### Calculated maximum atomic spin moments for crystals of space group F-43m

This file covers 7 crystals of space group F-43m. Their maximum atomic spin moments are results of calculations with PBEsol in VASP 6.6.1, not measured values. Before the present calculations, each structure was relaxed with PBE. Mean atomic masses are included for reference. They follow from the formula of each crystal.

| crystal | max. spin moment of an atom (μB) | mean atomic mass (u) |
|---|---|---|
| Cr4AlCuS8 | 2.950 | 39.6 |
| Cr4GaCuS8 | 2.920 | 42.7 |
| Cr4InCuS8 | 2.951 | 45.9 |
| TiCrCo4 | 2.640 | 55.9 |
| ScTi4Ta | 0.835 | 69.6 |
| YFeNi4Se8 | 2.881 | 72.2 |
| GaMo4Te8 | 0.179 | 113.4 |

- The maximum atomic spin moment ranges from 0.179 μB for GaMo4Te8 to 2.951 μB for Cr4InCuS8.
- A higher mean atomic mass goes, for most of the crystals, with a smaller maximum atomic spin moment.
- The tendency does not hold for Cr4InCuS8 and Cr4AlCuS8. Although the mean atomic mass of Cr4InCuS8 is higher (45.9 u compared with 39.6 u), its maximum atomic spin moment, 2.951 μB, is larger than that of Cr4AlCuS8, 2.950 μB.
- For the 4 crystals that contain chromium, the maximum atomic spin moment averages 2.865 μB. The other crystals average 1.298 μB.
- For Cr4AlCuS8 2.950 μB, Cr4GaCuS8 2.920 μB, Cr4InCuS8 2.951 μB, where one element descends its group, the maximum atomic spin moment follows no single direction.